### Crystals of space group Immm, computed Young's modulus, mean nearest-neighbour distance and Debye temperature

Calculated values of Young's modulus, mean nearest-neighbour distance and Debye temperature for 10 crystals of space group Immm follow. Method: PET-OMat-S. Program: UPET.

<table>
<tr><th>crystal</th><th>Young's modulus (GPa)</th><th>mean nearest-neighbour distance (Å)</th><th>elastic Debye temperature (K)</th></tr>
<tr><td>Sc2AlN3</td><td>356.3</td><td>2.1396</td><td>891</td></tr>
<tr><td>Zr2VC3</td><td>375.4</td><td>2.2259</td><td>713</td></tr>
<tr><td>HfV3O8</td><td>272.0</td><td>1.9450</td><td>637</td></tr>
<tr><td>Zr4NbN5</td><td>308.7</td><td>2.2738</td><td>586</td></tr>
<tr><td>Co2Ni3</td><td>247.7</td><td>2.4572</td><td>491</td></tr>
<tr><td>VNi2</td><td>212.8</td><td>2.5144</td><td>465</td></tr>
<tr><td>TbIrSi2</td><td>178.7</td><td>2.5543</td><td>344</td></tr>
<tr><td>In5Fe6Pb</td><td>92.1</td><td>2.6774</td><td>259</td></tr>
<tr><td>Lu2Se3</td><td>67.4</td><td>2.7996</td><td>214</td></tr>
<tr><td>CdPb2S3</td><td>56.5</td><td>2.8261</td><td>201</td></tr>
</table>

The highest Debye temperature belongs to Sc2AlN3, at 891 K. The lowest Debye temperature belongs to CdPb2S3, at 201 K. A higher Young's modulus mostly goes with a higher Debye temperature in this table. One case against the trend: for Zr2VC3 the Young's modulus is 375.4 GPa and the Debye temperature is 713 K, for Sc2AlN3 the Young's modulus is 356.3 GPa and the Debye temperature is 891 K. The higher Young's modulus here comes with the lower Debye temperature.